### Crystals of space group R-3m that contain ruthenium and their calculated elastic constant C44, longitudinal speed of sound and volume per atom

Calculations with PET-OMat-S in UPET 0.3.1 yielded the elastic constant C44, longitudinal speed of sound and volume per atom of 13 crystals of space group R-3m that contain ruthenium, which are listed below. The mean atomic mass was obtained from the formula and not from the calculations.

| crystal | C44 (GPa) | longitudinal speed of sound (km/s) | volume per atom (Å³) | mean atomic mass (u) |
|---|---|---|---|---|
| Li3Ni3RuO8 | 25.00 | 5.57 | 9.9 | 28.40 |
| Li3PdRu3O8 | 22.19 | 4.72 | 10.4 | 37.23 |
| CoRu3Si8 | 60.39 | 6.23 | 14.7 | 48.90 |
| Ti2NiRuSi2 | 66.53 | 5.99 | 15.5 | 51.94 |
| Zr2Ru3N5 | 161.90 | 7.43 | 10.5 | 55.57 |
| Zr2NiRuSi2 | 61.85 | 5.49 | 17.6 | 66.40 |
| Co2Ni2Ru | 93.53 | 5.89 | 11.6 | 67.26 |
| CoNi2Ru | 94.35 | 6.01 | 11.8 | 69.35 |
| Al4NiPtRu2 | 76.50 | 5.88 | 13.3 | 70.48 |
| TiNb3Al4Ru8 | 106.93 | 6.40 | 14.7 | 77.69 |
| Y4MgScRu2 | 11.50 | 3.84 | 22.8 | 78.38 |
| Hf2NiRuSi2 | 63.57 | 4.62 | 17.4 | 95.49 |
| Ru4Mo3 | 90.58 | 6.02 | 14.7 | 98.88 |

Crystals with a higher longitudinal speed of sound tend to have a higher elastic constant C44 as well. An exception is CoRu3Si8: its longitudinal speed of sound (6.23 km/s) is higher than that of Co2Ni2Ru (5.89 km/s), yet its elastic constant C44 (60.39 GPa) is lower than that of Co2Ni2Ru (93.53 GPa). Li3Ni3RuO8 and Hf2NiRuSi2 likewise do not follow the tendency. With 5.57 km/s, the longitudinal speed of sound of Li3Ni3RuO8 is higher than the 4.62 km/s of Hf2NiRuSi2, but its elastic constant C44 (25.00 GPa) is lower than that of Hf2NiRuSi2 (63.57 GPa).